Shear modulus, maximum zone-centre phonon frequency without LO shift and bulk modulus for a set of crystals that contain aluminium

For 8 crystals that contain aluminium, the table gives the shear modulus, maximum zone-centre phonon frequency without LO shift and bulk modulus as calculated with SevenNet-l3i5 in SevenNet. Mean atomic masses are obtained from the formulas, independently of any calculation.

\begin{tabular}{lrrrrr}
\hline
crystal & structure & shear modulus (GPa) & mean atomic mass (u) & max. phonon at Γ, no LO shift (cm⁻¹) & bulk modulus (GPa) \\
\hline
Al4Co2NiIr & Pmm2 & 65 & 59.59 & 356.48 & 194 \\
ScAl2InO6 & P-3m1 & 91 & 30.97 & 736.55 & 186 \\
ScAlO3 & C2/m & 75 & 23.99 & 753.58 & 154 \\
TiAl4CoNi2 & Pmmm & 46 & 41.51 & 405.39 & 151 \\
LiAlFe4Se8 & F-43m & 15 & 63.51 & 390.36 & 71 \\
LaAlAu & P6\_3/mmc & 19 & 120.95 & 227.08 & 61 \\
Al2Ga2InAs5 & Imm2 & 29 & 68.28 & 341.78 & 59 \\
Al3InSb2As2 & Pmm2 & 20 & 73.64 & 328.98 & 53 \\
\hline
\end{tabular}

In most cases, a crystal whose mean atomic mass is higher has a lower shear modulus. Al3InSb2As2 and LiAlFe4Se8 run against this tendency. Al3InSb2As2 has the higher mean atomic mass, 73.64 u against 63.51 u, but its shear modulus, 20 GPa, is higher than the 15 GPa of LiAlFe4Se8.